**Calculated elastic constant C44, shear modulus and volume per atom of crystals of three elements**

Given below: elastic constant C44, shear modulus and volume per atom of 15 crystals of three elements. All values were calculated with PET-OMat-S, using UPET.

\begin{tabular}{lrrrr}
\hline
crystal & structure & C44 (GPa) & shear modulus (GPa) & volume per atom (Å³) \\
\hline
Fe2CoPt5 & P4/mmm & 114.95 & 91 & 14.325 \\
AlFeCo2 & P4/mmm & 137.78 & 99 & 11.550 \\
Li2AlAg & Heusler & 45.83 & 16 & 15.435 \\
VCrN2 & P6\_3/mmc & 244.51 & 244 & 8.398 \\
In3Sb2P & P3m1 & 17.30 & 20 & 33.091 \\
InB3N4 & P-43m & 121.25 & 120 & 8.166 \\
Bi2SeO2 & I4/mmm & 8.00 & 25 & 19.061 \\
LiCu2H6 & P321 & 24.17 & 34 & 7.090 \\
CaCdSn2 & P4/mmm & 14.88 & 20 & 26.302 \\
Nb4C3N & Pm-3m & 112.09 & 149 & 11.341 \\
NbCo2Ru & P4/mmm & 150.79 & 114 & 13.047 \\
Hf2Ti2N3 & R3m & 64.37 & 92 & 12.072 \\
TaCrAl10 & P312 & 85.87 & 73 & 15.583 \\
Hf4Co3Ni & Im-3m & 49.57 & 46 & 15.739 \\
Ni3NCl3 & Pm-3m & 34.13 & 40 & 13.818 \\
\hline
\end{tabular}

The volume per atom tends to be smaller where the shear modulus is higher. An exception: the shear modulus of NbCo2Ru is higher than that of LiCu2H6 (114 GPa against 34 GPa), but its volume per atom is larger (13.047 Å³ against 7.090 Å³). Mean volume per atom: 10.759 Å³ for the 5 crystals that contain nitrogen, 17.122 Å³ for the rest. Range of the volume per atom: from 7.090 Å³ for LiCu2H6 to 33.091 Å³ for In3Sb2P.